Below are transverse speed of sound, Young's modulus and volume per atom for 12 crystals that contain nickel. The values come from PET-OMat-S calculations run in UPET 0.3.1. No calculation went into the mean atomic mass. It is taken from the formula.

```
crystal      structure  transverse speed of sound (km/s)  Young's modulus (GPa)  mean atomic mass (u)  volume per atom (Å³)
Ti6CoNi2W3        Cmmm                             2.369                 144.47                  84.6                14.796
Ti2Ta2Co5Ni       P4mm                             2.523                 173.12                  81.1                13.255
Y2Ni2SiTe          R3m                             2.754                 119.41                  75.1                20.086
Fe2CoNi4Pt        Pmmm                             2.995                 243.40                  75.1                11.713
NiCu2Ag          P-3m1                             2.232                 124.62                  73.4                13.132
Zn3Ni3Ge2           Pm                             1.974                  88.44                  64.7                13.035
FeCoNi2         P4/mmm                             3.238                 236.96                  58.0                10.999
MnFe2Ni3          C2/m                             2.905                 176.47                  57.1                11.426
Al2CoNi           P2/m                             3.392                 182.18                  42.9                11.835
Mg2Ni           I4/mcm                             2.872                  74.34                  35.8                17.078
Ni2BC             C2/m                             3.158                 190.90                  35.1                 8.229
MnNiC2O6           R-3                             3.699                 136.67                  23.4                10.033
```

The table shows a tendency: a larger volume per atom goes mostly with a lower transverse speed of sound. Y2Ni2SiTe and Zn3Ni3Ge2 go against this. Y2Ni2SiTe has the larger volume per atom (20.086 Å³ against 13.035 Å³), yet its transverse speed of sound is higher: 2.754 km/s against 1.974 km/s. Of all entries, MnNiC2O6 shows the highest transverse speed of sound (3.699 km/s) and Zn3Ni3Ge2 the lowest (1.974 km/s).